### Point defects in crystals that contain indium: gap between filled and empty levels and maximum atomic spin moment

This brief collects calculated values of gap between filled and empty levels and maximum atomic spin moment for 8 point defects in crystals that contain indium. All calculations were done with PBE0 in VASP. The crystal structures had been relaxed with PBE before these calculations.

```
crystal,crystal structure,defect,gap between filled and empty levels (eV),max. spin moment of an atom (μB)
AlIn2N3,Cmc2_1,"Al vacancy, cell of 23 atoms",1.8,0.56
GaIn3N4,P3m1,"Ga vacancy, cell of 31 atoms",1.7,0.59
LiInSnO4,Pmc2_1,"In vacancy, cell of 27 atoms",0.0,0.51
InCuO2,P6_3/mmc,"In vacancy, cell of 31 atoms",0.0,0.30
Al3InO6,R3,16.7% N,3.3,0.56
AlInCdO4,R3m,"Ag-doped, cell of 28 atoms",0.0,0.28
GaInN2,P3m1,"In vacancy (site 2 of 3), cell of 35 atoms",1.1,0.55
In2SbAs,P-4m2,"As interstitial, cell of 33 atoms",1.1,0.06
```

As a rule, the gap between filled and empty levels is larger where the maximum atomic spin moment is larger, though the trend is not strict. For the In vacancy in LiInSnO4 and the As interstitial in In2SbAs, the relation is reversed. The maximum atomic spin moment of the In vacancy in LiInSnO4 is larger (0.51 μB against 0.06 μB), but its gap between filled and empty levels is smaller (0.0 eV against 1.1 eV). A similar maximum atomic spin moment does not mean a similar gap between filled and empty levels. For Al3InO6 with 16.7% N and the In vacancy in GaInN2, the maximum atomic spin moment is 0.56 μB and 0.55 μB, while the gap between filled and empty levels is 3.3 eV and 1.1 eV.